For 14 crystals of three elements, the densities of states near the Fermi level given here come from r2SCAN calculations run in VASP. Structures used here come from an earlier relaxation with PBE. Unlike the other columns, the mean atomic mass follows directly from the formula.

```
crystal       structure  DOS within 0.2 eV of the Fermi level (states/eV per atom)  mean atomic mass (u)
InBSb2              R3m                                                      0.178                  92.3
RuCS             Pmn2_1                                                      0.201                  48.4
Ga2Pt3Sb2          C2/m                                                      0.326                 138.3
MgSiAs2            R-3m                                                      0.382                  50.6
MoSiC2           P6_3mc                                                      0.407                  37.0
Nb2CN            P4/nmm                                                      0.414                  53.0
Hf2MoN3           P-3m1                                                      0.469                  82.5
TiIrSi2          Pmn2_1                                                      0.481                  74.1
TiMoN2             R-3m                                                      0.522                  43.0
Mn2HgPb          P4/mmm                                                      0.542                 129.4
ZrVMn              Imma                                                      0.731                  65.7
Hf2NbSe6           Immm                                                      0.782                 102.6
Ni2CuMo           P-6m2                                                      0.918                  69.2
CoNiSi     half-Heusler                                                      1.152                  48.6
```

The table gives no sign of a systematic relation between mean atomic mass and density of states near the Fermi level. The 3 crystals that contain carbon have a mean density of states near the Fermi level of 0.341 states/eV per atom, the others one of 0.589 states/eV per atom. The mean atomic mass barely separates RuCS (48.4 u) from CoNiSi (48.6 u). The density of states near the Fermi level does: 0.201 states/eV per atom against 1.152 states/eV per atom. The density of states near the Fermi level of CoNiSi, 1.152 states/eV per atom, is the highest density of states near the Fermi level listed, while that of InBSb2, 0.178 states/eV per atom, is the lowest density of states near the Fermi level.